Crystals that contain carbon, calculated volume per atom and density of states near the Fermi level

We calculated volume per atom and density of states near the Fermi level for 13 crystals that contain carbon with PBE. VASP 6.6.1 was used for all runs. The results are listed below.

```
crystal            volume per atom (Å³)  DOS within 0.2 eV of the Fermi level (states/eV per atom)
Si7C3 (R3m)                       13.49                                                        0.2
VWC (P3m1)                        11.79                                                        0.5
SiGe8C (Imm2)                     20.89                                                        0.1
Ge7C (P-43m)                      20.55                                                        0.1
CrMo3CN3 (Pm)                      9.76                                                        0.6
Sn5C (P3m1)                       29.68                                                        0.3
ScTaC2 (P6_3/mmc)                 11.77                                                        0.2
Ta2Mo2CN (I-4m2)                  12.92                                                        0.5
Zr4HfC2O3 (R-3m)                  12.59                                                        0.4
Nb4WCN4 (R3m)                     10.83                                                        0.4
Fe3NiC4 (Cm)                       8.24                                                        0.6
Zr5Al2C3 (R-3m)                   16.60                                                        0.3
HfNbC2 (Pmmn)                     11.85                                                        0.3
```

- The volume per atom and the density of states near the Fermi level tend to move in opposite directions in this table.
- Compare Ta2Mo2CN with ScTaC2. The volume per atom is 12.92 Å³ for Ta2Mo2CN and 11.77 Å³ for ScTaC2. The density of states near the Fermi level is 0.5 states/eV per atom for Ta2Mo2CN and 0.2 states/eV per atom for ScTaC2, so Ta2Mo2CN has the higher density of states near the Fermi level despite its larger volume per atom.
- Sn5C and Si7C3 also break the trend. The volume per atom is larger for Sn5C: 29.68 Å³ against 13.49 Å³. The density of states near the Fermi level of Sn5C is nevertheless higher than that of Si7C3, at 0.3 states/eV per atom against 0.2 states/eV per atom.
- With 11.79 Å³ and 11.77 Å³, the volumes per atom of VWC and ScTaC2 nearly match. Their densities of states near the Fermi level, 0.5 states/eV per atom and 0.2 states/eV per atom, do not.
- For Sn5C the volume per atom is 29.68 Å³, the largest value here. For Fe3NiC4 it is 8.24 Å³, the smallest value.

The calculations say nothing about whether each crystal can be made. Some of them exist only on paper.